**Values of band gap, volume per atom and density in crystals that contain magnesium**

For 7 crystals that contain magnesium I have put together the band gap, volume per atom and density below. None of these numbers are measured. They come from PBE calculations run in VASP 6.6.1.

| crystal | band gap (eV) | volume per atom (Å³) | density (g/cm³) |
|---|---|---|---|
| MgCdSn2S4 (Amm2) | 1.8 | 29.3 | 3.56 |
| MgZn3SeS3 (Pm) | 1.9 | 21.8 | 3.77 |
| Mg3Ag (P6_3/mmc) | 0.0 | 20.2 | 3.72 |
| LiMg3Ag4 (Im-3m) | 0.0 | 18.0 | 5.89 |
| Mg4ZrN4 (P-43m) | 2.4 | 13.4 | 3.36 |
| CaMgF4 (P4/mmm) | 6.1 | 12.2 | 3.20 |
| MgCr2O4 (Cmcm) | 1.5 | 9.5 | 4.78 |

There is a tendency for a larger band gap to go with a lower density. It is a tendency, not a strict rule. Compare MgCr2O4 with Mg3Ag: the band gap is 1.5 eV for MgCr2O4 and 0.0 eV for Mg3Ag, so MgCr2O4 has the larger band gap. Even so, its density of 4.78 g/cm³ is higher than the 3.72 g/cm³ of Mg3Ag.